### A table of effective hole mass, effective electron mass and volume per atom for crystals of space group Fdd2

What we had here were 8 crystals of space group Fdd2, and for each of them we calculated the effective hole mass, effective electron mass and volume per atom with r2SCAN, using VASP.

| crystal | hole mass (mₑ) | electron mass (mₑ) | volume per atom (Å³) |
|---|---|---|---|
| In2O3 | 1.2 | 0.2 | 12.29 |
| Sr3Sb4 | 0.8 | 0.3 | 35.30 |
| Sr3As4 | 1.1 | 0.4 | 28.82 |
| P2Se5 | 1.0 | 0.5 | 30.38 |
| ZnPCN | 1.5 | 0.6 | 17.99 |
| Ba3P4 | 0.9 | 0.8 | 30.32 |
| Au2O3 | 2.1 | 0.9 | 13.28 |
| ZrP2S6 | 1.6 | 1.9 | 27.92 |

When we lined up effective hole mass against volume per atom, the crystals with a larger effective hole mass mostly had a smaller volume per atom, though not in every case. One exception was ZrP2S6 against In2O3. ZrP2S6 had the larger effective hole mass (1.6 mₑ against 1.2 mₑ), yet its volume per atom was larger, 27.92 Å³ against 12.29 Å³. The largest effective hole mass in the table belonged to Au2O3 (2.1 mₑ), and the smallest effective hole mass belonged to Sr3Sb4 (0.8 mₑ).